What follows is a table of mean nearest-neighbour distance and density for 9 crystals of two elements, all of it calculated with PET-OMAD-S in UPET.

| crystal | structure | mean nearest-neighbour distance (Å) | density (g/cm³) |
|---|---|---|---|
| HfN | WC type | 2.2793 | 13.7 |
| AgRu | R-3m | 2.7049 | 11.7 |
| HfC | P6_3/mmc | 2.2174 | 10.8 |
| Zr5Nb | Pmm2 | 2.8937 | 7.1 |
| CaNi2 | cubic Laves | 2.6416 | 5.9 |
| MoP2 | P6_3/mmc | 2.2388 | 5.5 |
| TaBe12 | I4/mmm | 2.1558 | 4.3 |
| SiC | Pnnm | 1.7382 | 3.1 |
| Si3C | R-3m | 2.0704 | 2.6 |

I see a general tendency for the mean nearest-neighbour distance to be larger when the density is higher. It is a tendency, not a law. HfN and Zr5Nb break the pattern. With 13.7 g/cm³, HfN has the higher density (against 7.1 g/cm³ for Zr5Nb), while its mean nearest-neighbour distance of 2.2793 Å is smaller than the 2.8937 Å of Zr5Nb. A further case is HfC compared with CaNi2. Here HfC has the higher density (10.8 g/cm³, against 5.9 g/cm³ for CaNi2), and still its mean nearest-neighbour distance of 2.2174 Å is smaller than the 2.6416 Å I obtained for CaNi2.